# Calculated density, lattice parameter a and formation energy for crystals of space group Fm-3m that contain iodine

I ran PBEsol calculations in VASP 6.6.1 for 13 crystals of space group Fm-3m that contain iodine and collected their density, lattice parameter a and formation energy in the table below. The column with the mean atomic mass comes from the formula alone.

```
crystal    density (g/cm³)   a (Å)  mean atomic mass (u)  formation energy (eV/atom)
K3LaI6                 3.3  12.742                101.76                      -1.554
K2InBiI6               4.1  12.334                116.34                      -0.973
Cs2CdPbI6              5.0  12.129                134.68                      -1.144
K6I3N                  2.5  11.932                 62.93                      -0.768
K2LiBiI6               4.3  11.814                105.55                      -1.130
Rb2LuAgI6              5.0  11.744                121.52                      -1.333
Na2LuAgI6              4.6  11.671                109.02                      -1.091
Cs2PtI6                5.7  11.283                135.81                      -1.043
Rb2PtI6                5.4  11.144                125.27                      -0.989
In6I3N                 5.3  11.096                108.36                       0.154
Na2PtI6                5.1  10.923                111.38                      -0.755
Na6I3N                 3.0  10.619                 53.26                      -0.744
KPb2IO6                7.4   8.450                 67.64                      -0.944
```

Sorting the table by formation energy puts most crystals in roughly the reverse order by lattice parameter a, so a higher formation energy usually means a smaller lattice parameter a. Not every crystal fits. Compared with Rb2LuAgI6, K2InBiI6 has a higher formation energy (-0.973 eV/atom versus -1.333 eV/atom) but a larger lattice parameter a (12.334 Å versus 11.744 Å). I find the largest lattice parameter a for K3LaI6, 12.742 Å, and the smallest lattice parameter a for KPb2IO6, 8.450 Å.